### Calculated work function and mean nearest-neighbour distance of sheets that contain tungsten

Here we present work function and mean nearest-neighbour distance for 10 sheets that contain tungsten, all calculated with PBEsol in GPAW.

<table>
<tr><th>crystal</th><th>work function (eV)</th><th>mean nearest-neighbour distance (Å)</th></tr>
<tr><td>Zr2HfWSe8</td><td>5.118</td><td>2.60</td></tr>
<tr><td>NbW3Te4Se4</td><td>4.989</td><td>2.59</td></tr>
<tr><td>WMoTe2Se2</td><td>4.643</td><td>2.58</td></tr>
<tr><td>NbW3Te6S2</td><td>4.946</td><td>2.56</td></tr>
<tr><td>Nb2WMoSe8</td><td>5.481</td><td>2.54</td></tr>
<tr><td>NbW3Se4S4</td><td>5.551</td><td>2.44</td></tr>
<tr><td>TiWSe2S2</td><td>5.698</td><td>2.44</td></tr>
<tr><td>Pt2WS6</td><td>5.036</td><td>2.38</td></tr>
<tr><td>NbW3O8</td><td>6.965</td><td>2.02</td></tr>
<tr><td>CdWMoO6</td><td>4.564</td><td>1.89</td></tr>
</table>

In this set, the work function spans 4.564 eV (CdWMoO6) to 6.965 eV (NbW3O8). No clear trend links the work function to the mean nearest-neighbour distance within this table. For WMoTe2Se2 and CdWMoO6, the work function is almost the same (4.643 eV and 4.564 eV), while the mean nearest-neighbour distance differs markedly (2.58 Å and 1.89 Å).